Table of mean nearest-neighbour distance and maximum atomic spin moment for crystals of space group Pm

The table lists the mean nearest-neighbour distance and maximum atomic spin moment of 13 crystals of space group Pm, calculated with PBE in the unnamed plane-wave code.

```
crystal      mean nearest-neighbour distance (Å)  max. spin moment of an atom (μB)
Mn2Rh2Pb3Sb                                2.718                              3.53
FeGe3Te2SeS                                2.615                              3.16
Cr3WO8                                     1.904                              2.13
Cr3MoO8                                    1.905                              2.06
Co10AgPd3                                  2.493                              1.85
Mn3NiSb3As5                                2.446                              1.14
FeMoPbP                                    2.416                              1.06
TaVSe5                                     2.463                              0.93
Co2Pt2SiGe                                 2.376                              0.87
Co2Pd2SiGe                                 2.354                              0.80
Co2Ni2SiGe                                 2.338                              0.59
Co8Si3Ge                                   2.318                              0.56
ZrTi3W4Si8                                 2.526                              0.07
```

Knowing the maximum atomic spin moment of a crystal in this table tells little about its mean nearest-neighbour distance. Averaged over the 5 crystals that contain silicon, the maximum atomic spin moment is 0.58 μB. For the rest it is 1.98 μB.